For 6 films with (11-20) faces, the electron affinity, band gap and ionisation energy were calculated in PySCF with PBEsol+D3(BJ). The results are tabulated here. The structures used here were first relaxed with PBEsol.

| crystal | crystal structure | film | electron affinity (eV) | band gap (eV) | ionisation energy (eV) |
|---|---|---|---|---|---|
| HgPbTeS(11-20) | R3m | 9.6 Å | 3.687 | 1.283 | 4.970 |
| HgCdTe2(11-20) | P3m1 | 9.2 Å | 3.804 | 1.340 | 5.144 |
| Al2In3As2P3(11-20) | R3m | 8.2 Å | 4.167 | 1.243 | 5.410 |
| Al3In2P5(11-20) | R3m | 8.0 Å | 4.293 | 1.287 | 5.580 |
| Cd2AsCl(11-20) | P3m1 | 8.9 Å | 4.409 | 0.691 | 5.100 |
| Al2AsP(11-20) | R3m | 5.9 Å | 5.162 | 0.207 | 5.368 |

A larger band gap mostly goes with a smaller electron affinity in this table. HgCdTe2(11-20) has a larger band gap than HgPbTeS(11-20) (1.340 eV against 1.283 eV). Its electron affinity is nevertheless larger: 3.804 eV against 3.687 eV. Averaged over the 3 crystals that contain arsenic, the band gap is 0.714 eV. Averaged over the others, it is 1.303 eV.